Calculated maximum zone-centre phonon frequency without LO shift, minimum optical phonon frequency and volume per atom for crystals that contain mercury

Below are 9 crystals that contain mercury with their maximum zone-centre phonon frequency without LO shift, minimum optical phonon frequency and volume per atom. Each value was calculated in SevenNet 0.13.0 with SevenNet-l3i5+D3(BJ).

| crystal | max. phonon at Γ, no LO shift (cm⁻¹) | min. optical phonon at Γ (cm⁻¹) | volume per atom (Å³) |
|---|---|---|---|
| HgBr2 (Cmc2_1) | 218.33 | 13.44 | 31.756 |
| Cd3Hg4Se3S4 (R3m) | 270.02 | 13.43 | 27.220 |
| Cd3HgSe2S2 (P3m1) | 277.04 | 22.40 | 27.210 |
| Cd7HgSe2S6 (Cm) | 277.67 | 20.20 | 26.248 |
| HgS (P6_3mc) | 289.92 | 15.16 | 26.058 |
| Zn3CdHg2Se6 (Cm) | 211.40 | 15.94 | 25.916 |
| Zn3CdHg2S6 (Cm) | 315.11 | 21.78 | 22.481 |
| Zn7HgSe2S6 (Cm) | 328.39 | 25.34 | 21.070 |
| Mg3HgF8 (Pmmm) | 590.33 | −60.87 | 12.737 |

- Mg3HgF8 has the highest maximum zone-centre phonon frequency without LO shift in the table, 590.33 cm⁻¹. Zn3CdHg2Se6 has the lowest maximum zone-centre phonon frequency without LO shift, 211.40 cm⁻¹.
- In most cases, the volume per atom is smaller where the maximum zone-centre phonon frequency without LO shift is higher. This is a tendency, not a rule.
- Compare Cd3HgSe2S2 and Zn3CdHg2Se6. Cd3HgSe2S2 has the higher maximum zone-centre phonon frequency without LO shift, 277.04 cm⁻¹ against 211.40 cm⁻¹. But its volume per atom is larger, 27.210 Å³ against 25.916 Å³.

A negative phonon frequency in this table is an imaginary frequency. It shows that the structure, as given, is not stable.